### Calculated maximum zone-centre phonon frequency without LO shift, minimum optical phonon frequency and density of states near the Fermi level for crystals of two elements

All 13 crystals of two elements in the table were calculated in the unnamed plane-wave code with rVV10, and the maximum zone-centre phonon frequency without LO shift, minimum optical phonon frequency and density of states near the Fermi level given are the resulting values.

```
crystal    structure  max. phonon at Γ, no LO shift (cm⁻¹)  min. optical phonon at Γ (cm⁻¹)  DOS within 0.2 eV of the Fermi level (states/eV per atom)
MgZn2    cubic Laves                                   264                               58                                                      0.259
Al2Co      CdI2 type                                   347                              168                                                      0.603
MgCu2    cubic Laves                                   298                               94                                                      0.411
CrS2           P-3m1                                   322                              177                                                      0.670
TaS2        P6_3/mmc                                   385                               18                                                      0.825
TaO2       CdI2 type                                   561                              305                                                      0.747
YI             P-3m1                                   196                               31                                                      1.453
Bi3As             Cm                                   145                               30                                                      0.274
AlCu         WC type                                   308                              170                                                      0.249
TaS2             R3m                                   384                              215                                                      0.819
AuO2          rutile                                   586                              -79                                                      0.329
CrTe2          P-3m1                                   217                               99                                                      0.529
Li2Mg    cubic Laves                                   499                               75                                                      0.521
```

The density of states near the Fermi level is highest for YI and lowest for AlCu, at 1.453 states/eV per atom and 0.249 states/eV per atom respectively. There is no clear trend linking the density of states near the Fermi level to the maximum zone-centre phonon frequency without LO shift in this set. A negative entry in this phonon table marks an imaginary frequency, and a structure with one is not stable in the form given.